## Comparison of crystals that contain lanthanum by minimum direct gap and volume per atom

We calculated the minimum direct gap and volume per atom of 7 crystals that contain lanthanum with PBEsol in VASP 6.6.1 and list the results below.

```
crystal    structure  minimum direct gap (eV)  volume per atom (Å³)
NaLaS2      I4_1/amd                    2.341                 24.76
LaZnAgAs2       P3m1                    0.257                 22.00
LaYO3          P-6m2                    2.079                 20.22
La2TaNbO8         C2                    3.844                 13.52
La2LuAlO6       C2/m                    3.926                 12.59
LaAlO3            R3                    4.170                 12.37
LaSc2AlO6     Pmn2_1                    3.650                 11.82
```

The smallest volume per atom, 11.82 Å³, belongs to LaSc2AlO6, and the largest, 24.76 Å³, to NaLaS2. Ordered by volume per atom, the crystals fall roughly into the reverse order of minimum direct gap. La2LuAlO6 is an exception: its volume per atom is larger than that of LaSc2AlO6 (12.59 Å³ against 11.82 Å³), yet its minimum direct gap is larger (3.926 eV against 3.650 eV). Splitting the table into the 3 crystals that contain aluminium and the rest gives a mean volume per atom of 12.26 Å³ for the first group and 20.12 Å³ for the second.

Calculations of this kind do not show whether all of these crystals can be made, and some of them exist only on paper.